## Computed distance to the site's neighbours, substitution energy and change in volume per atom of point defects in crystals that contain germanium

The table lists the distance to the site's neighbours, substitution energy and change in volume per atom of 9 point defects in crystals that contain germanium, all calculated with PET-OMAD-S in UPET.

| crystal | crystal structure | defect | mean distance to neighbours (Å) | substitution energy (eV) | change in volume (%) |
|---|---|---|---|---|---|
| Si5Ge | P-3m1 | C-doped, cell of 36 atoms | 1.98 | 0.910 | -3.757 |
| Ni4Si3Ge | R3 | Al-doped, cell of 32 atoms | 2.45 | -1.314 | -0.535 |
| CaBe2Ge2 | P4/nmm | Ga-doped, cell of 30 atoms | 2.36 | 0.625 | 0.024 |
| Si3Ge2C | P3m1 | N-doped, +2.25% biaxial strain in the (0001) plane, cell of 24 atoms | 1.68 | -1.792 | 0.130 |
| SiGe | Cm | As-doped, cell of 32 atoms | 2.45 | 0.387 | 0.188 |
| SiGe4 | R-3m | Al-doped, cell of 70 atoms | 2.45 | 0.058 | 0.255 |
| SiGe3 | P-6m2 | Al-doped, cell of 32 atoms | 2.43 | 0.231 | 0.686 |
| Si4Ge3Sn | R3m | Bi-doped, cell of 32 atoms | 2.66 | 0.877 | 0.922 |
| SiGe7 | R3 | In-doped, cell of 32 atoms | 2.70 | 0.062 | 1.378 |

The substitution energy and the change in volume per atom show no evident connection here.